### Computed electron affinity, band gap and ionisation energy of sheets that contain selenium

The table lists the electron affinity, band gap and ionisation energy of 11 sheets that contain selenium, calculated with PBE0@PBE in GPAW. The crystal structures had been relaxed with PBE+D3(BJ) before these calculations.

\begin{tabular}{lrrrr}
\hline
crystal & form & electron affinity (eV) & band gap (eV) & ionisation energy (eV) \\
\hline
Ga2SeS & single layer & 3.1 & 3.830 & 6.9 \\
Mo2Se3S & 2 layers & 3.2 & 2.217 & 5.4 \\
WMoSe4 & 3 layers & 3.3 & 2.139 & 5.5 \\
Ga5In3Se8 & single layer & 3.4 & 3.192 & 6.6 \\
MoSe2 & 5 layers & 3.5 & 1.910 & 5.4 \\
InSe & 4 layers & 3.7 & 2.459 & 6.1 \\
Sb2Se3 & 2 layers & 3.8 & 1.829 & 5.6 \\
BiSbTeSe2 & parallel, Se over Te & 4.3 & 1.462 & 5.7 \\
HfSe2 & parallel, Se over Hf & 4.5 & 1.784 & 6.3 \\
Zr2HfSe6 & 2 layers & 4.5 & 1.772 & 6.2 \\
Bi2Se3 & single layer & 4.5 & 2.075 & 6.6 \\
\hline
\end{tabular}

The band gap ranged from 1.462 eV for BiSbTeSe2 to 3.830 eV for Ga2SeS. The band gap tended to fall as the electron affinity rose. The comparison of Ga5In3Se8 with Mo2Se3S ran counter to this: an electron affinity of 3.4 eV against 3.2 eV came with a band gap of 3.192 eV against 2.217 eV, so the band gap of Ga5In3Se8 was larger.